We calculated the outward shift of the neighbours and defect formation energy of 10 point defects in crystals that contain gallium with PBE. The calculations used VASP. The table gives the results.

| crystal | crystal structure | defect | mean outward shift of neighbours (Å) | defect formation energy (eV) |
|---|---|---|---|---|
| Al5Ga3Sb4P4 | R3m | Al vacancy (site 3 of 5), cell of 47 atoms | -0.49 | 2.63 |
| AlGaIn2N4 | Cm | Al-on-In antisite (site 1 of 2), cell of 32 atoms | -0.19 | -2.73 |
| AlGaS3 | C2/m | S vacancy (next to 1 Al and 2 Ga), cell of 29 atoms | -0.16 | 1.67 |
| GaAlN2 | Pmc2_1 | N vacancy (site 2 of 2), cell of 31 atoms | -0.06 | 4.58 |
| AlGa2P3 | P3m1 | Ga vacancy (site 1 of 2), cell of 23 atoms | -0.05 | 4.18 |
| Al2Ga3InN6 | P3m1 | N vacancy (site 1 of 6), cell of 35 atoms | -0.04 | 3.41 |
| GaInCu2S4 | I-4 | Cu vacancy (site 1 of 2), cell of 31 atoms | -0.04 | 0.72 |
| Al3GaO6 | Cm | O vacancy (site 5 of 6), cell of 29 atoms | -0.03 | 5.14 |
| Al2GaInN4 | P222_1 | Ga-on-Al antisite (site 2 of 2), cell of 32 atoms | 0.05 | 1.87 |
| Al5Ga2As5P2 | R3m | As-on-P antisite (site 1 of 2), cell of 42 atoms | 0.07 | 0.23 |

Outward shift of the neighbours and defect formation energy vary without a clear pattern across the table. The defect formation energy ranges from -2.73 eV for the Al-on-In antisite in AlGaIn2N4 to 5.14 eV for the O vacancy in Al3GaO6. For the 4 crystals that contain indium, the defect formation energy averages 0.82 eV. The remaining crystals average 3.07 eV.

Only neutral defects are considered. The pure elements serve as the reservoirs for exchanged atoms.